This table contains calculated values of work function and surface energy for 19 films that contain silicon. The calculations used PBEsol and were carried out in the unnamed plane-wave code.

```
crystal         crystal structure    film  work function (eV)  surface energy (J/m²)
CuSiAsS(11-20)                R3m   5.6 Å                5.20                   0.65
HfSi4C5(100)                  I-4   3.5 Å                4.42                   2.67
WMoSi4(110)                  Imma   3.9 Å                4.95                   2.76
Si3C(11-20)                   R3m   8.2 Å                4.68                   1.04
YNi2Si2(100)               I4/mmm   5.9 Å                4.25                   2.03
CoNiSi4(11-20)               R-3m   9.4 Å                5.04                   1.83
Th3Si2(101)                P4/mbm   3.6 Å                3.23                   1.76
Ni2Pd4Si3(010)               Amm2  21.2 Å                4.82                   2.14
YAl2Si2(11-20)              P-3m1   4.2 Å                3.98                   1.19
Mg2Si(311)           antifluorite  17.2 Å                3.86                   1.26
HfPtSi(110)                  Pnma  10.0 Å                4.18                   2.42
Ti2MoSi6(001)                C222   6.5 Å                3.71                   2.18
HfTiSi2(100)               Pmn2_1   3.7 Å                4.21                   2.19
NiPdSi(010)                  Amm2  11.2 Å                4.99                   1.78
CoCuSi2(010)               Pmc2_1   5.6 Å                4.15                   1.90
CoNiSiGe(010)              P2_1/m   8.1 Å                4.66                   2.07
BaPdSiGe2(100)               I4mm   9.0 Å                3.72                   0.87
TiTaSi2(010)               Pmc2_1  10.0 Å                4.24                   2.75
ThOs2Si2(100)              I4/mmm   4.2 Å                4.62                   2.51
```

No clear relation between surface energy and work function is seen in this table. The surface energy is almost equal for Th3Si2(101) (1.76 J/m²) and NiPdSi(010) (1.78 J/m²). The work function, however, differs clearly: 3.23 eV against 4.99 eV. The 5 crystals that contain nickel have a mean work function of 4.75 eV. The others have a mean of 4.22 eV. The largest work function in the table belongs to CuSiAsS(11-20) (5.20 eV), the smallest to Th3Si2(101) (3.23 eV).